## Summary of band gap, formation energy and lattice parameter a for crystals of space group P2/c that contain germanium

For 8 crystals of space group P2/c that contain germanium, the band gap, formation energy and lattice parameter a were calculated with PBEsol, using VASP 6.6.1, and are summarised in the table.

```
crystal    band gap (eV)  formation energy (eV/atom)  a (Å)
Ti2SiGe3             0.0                      -0.541  4.931
Ti2Si3Ge             0.0                      -0.620  4.814
HfGeO4               3.6                      -2.620  5.412
NbGeO4               0.0                      -2.202  4.595
ZrGeO4               3.4                      -2.542  5.435
TiSiGe               0.0                      -0.580  4.842
Hf2SiGeO8            4.8                      -3.014  5.577
Ti2TaGe3             0.0                      -0.313  5.132
```

Of the crystals listed, Hf2SiGeO8 has the largest lattice parameter a, at 5.577 Å, and NbGeO4 the smallest, at 4.595 Å. A larger lattice parameter a mostly goes with a larger band gap.

The tendency does not hold for ZrGeO4 compared with HfGeO4. With lattice parameter a values of 5.435 Å and 5.412 Å, their band gaps are 3.4 eV and 3.6 eV, so the band gap of ZrGeO4 is smaller. A mean lattice parameter a of 5.255 Å is obtained for the 4 crystals that contain oxygen, compared with 4.930 Å for the rest.